Crystals that contain lead: band gaps

The band gaps given here for 14 crystals that contain lead are computed values. They come from HSE06@PBE calculations carried out with GPAW. All calculations start from structures that r2SCAN had already relaxed. The column for mean atomic mass needs no calculation. The formula of each crystal determines it.

| crystal | structure | mean atomic mass (u) | band gap (eV) |
|---|---|---|---|
| SnPb2Te2Se | Cm | 145 | 0.719 |
| Si5Ge2PbC4 | R3 | 45 | 0.750 |
| Si7PbC8 | Pm | 31 | 1.796 |
| MgPbS2 | P3m1 | 74 | 1.828 |
| SnPbO3 | P4mm | 75 | 2.599 |
| LaNbPb2O6 | Pmm2 | 74 | 2.904 |
| MgCdPb2O4 | Pm | 77 | 2.912 |
| HgPb2B2O6 | R-3m | 67 | 3.063 |
| Nb2Pb4O9 | P-3m1 | 77 | 3.479 |
| ZrHfPb2O6 | Amm2 | 78 | 3.674 |
| PbZrO3 | Pnma | 69 | 3.811 |
| PbHBrO | Pnma | 76 | 4.027 |
| PbSO3 | P2_1/m | 57 | 4.375 |
| SrHfSnPbO6 | Pmmm | 69 | 4.629 |

Within this set, the band gap does not follow the mean atomic mass in any evident way.